### How films that contain arsenic compare: band gap, surface energy and mean nearest-neighbour distance

This table covers 9 films that contain arsenic. Its columns show the band gap, surface energy and mean nearest-neighbour distance. Each value is the result of a calculation with PBEsol, done in GPAW 26.7.0.

```
crystal	crystal structure	film	band gap (eV)	surface energy (J/m²)	mean nearest-neighbour distance (Å)
CoAs2(001)	P2_1/c	5.3 Å	0.000	1.115	2.25
Al3As2P(11-20)	P3m1	9.9 Å	0.748	0.856	2.39
As3P(10-11)	R-3m	16.2 Å	0.000	0.353	2.40
AlAs(11-20)	wurtzite	8.0 Å	1.621	0.728	2.43
TaNbAsP(100)	Imm2	6.7 Å	0.000	2.646	2.47
TaAsP(100)	C2/m	8.0 Å	0.000	1.628	2.50
AlGa2Sb2As(010)	Imm2	6.4 Å	0.000	0.639	2.56
NbAs(110)	I4_1md	4.9 Å	0.000	1.821	2.58
NaAs(100)	P2_12_12_1	5.9 Å	0.309	0.472	2.64
```

The mean nearest-neighbour distance and the band gap vary here without a clear connection. Similar mean nearest-neighbour distance does not mean similar band gap. Al3As2P(11-20) and As3P(10-11) show this, with a mean nearest-neighbour distance of 2.39 Å and 2.40 Å but a band gap of 0.748 eV and 0.000 eV.